## Ionisation energy, electron affinity, energy above the bulk and band gap of sheets that contain bromine

This brief covers 10 sheets that contain bromine. For each, it gives ionisation energy, electron affinity, energy above the bulk and band gap. The values come from PBE+D3(BJ) calculations run in the unnamed code.

| crystal | form | ionisation energy (eV) | electron affinity (eV) | energy above the bulk (J/m²) | band gap (eV) |
|---|---|---|---|---|---|
| NaLiNb2Br12 | single layer | 6.69 | 5.20 | 0.3 | 1.485 |
| IrBr3 | 2 layers | 5.61 | 4.04 | 0.3 | 1.577 |
| AlBr3 | 2 layers | 6.95 | 3.13 | 0.2 | 3.817 |
| Nb2SeS3Br4 | 3 layers | 5.41 | 4.24 | 0.3 | 1.167 |
| HfBrN | 3 layers | 6.09 | 3.98 | 0.3 | 2.112 |
| LiBiBr2Cl2 | 3 layers | 6.77 | 4.11 | 0.2 | 2.655 |
| CaCdBr4 | single layer | 7.38 | 3.99 | 0.2 | 3.396 |
| AuBr | 3 layers | 5.29 | 3.68 | 0.3 | 1.603 |
| CrBr2 | 4 layers | 4.71 | 4.45 | 0.3 | 0.258 |
| CaHBr | 2 layers | 6.87 | 2.70 | 0.3 | 4.165 |

The band gap spans from 0.258 eV for CrBr2 to 4.165 eV for CaHBr. The trend is positive. A larger band gap usually comes with a higher ionisation energy. AuBr goes against this trend. Its band gap is larger than that of NaLiNb2Br12, 1.603 eV against 1.485 eV. Yet its ionisation energy is lower, 5.29 eV against 6.69 eV.